**Copper interstitials: maximum gap near the Fermi level and maximum shift of a host atom**

The table below lists the maximum gap near the Fermi level and maximum shift of a host atom of 9 copper interstitials, calculated with PBEsol in VASP 6.6.1.

```
crystal      crystal structure                             defect  max. gap near the Fermi level (eV)  max. shift of a host atom (Å)
MgZn5O6                     Cm  Cu interstitial, cell of 37 atoms                                1.15                            1.1
LaNbO4                  I4_1/a  Cu interstitial, cell of 25 atoms                                2.25                            0.2
AlGa4As5                  Imm2  Cu interstitial, cell of 31 atoms                                0.55                            0.1
Cs2SiF6                  Fm-3m  Cu interstitial, cell of 37 atoms                                2.15                            0.0
Mg2HgSeS2                 P3m1  Cu interstitial, cell of 25 atoms                                0.23                            0.7
Sr6GaN5               P6_3/mcm  Cu interstitial, cell of 25 atoms                                0.84                            0.1
MgS                  rock salt  Cu interstitial, cell of 33 atoms                                2.61                            0.3
Al3Ga2InAs6                 Pm  Cu interstitial, cell of 25 atoms                                0.52                            0.2
NaBr                 rock salt  Cu interstitial, cell of 33 atoms                                2.67                            0.3
```

At the top of the range for maximum shift of a host atom is the Cu interstitial in MgZn5O6, with 1.1 Å. At the bottom is the Cu interstitial in Cs2SiF6, with 0.0 Å. Knowing the maximum shift of a host atom of a crystal in this table tells us little about its maximum gap near the Fermi level. For the 3 crystals that contain magnesium, the mean maximum shift of a host atom comes to 0.7 Å. For all other crystals it is 0.1 Å.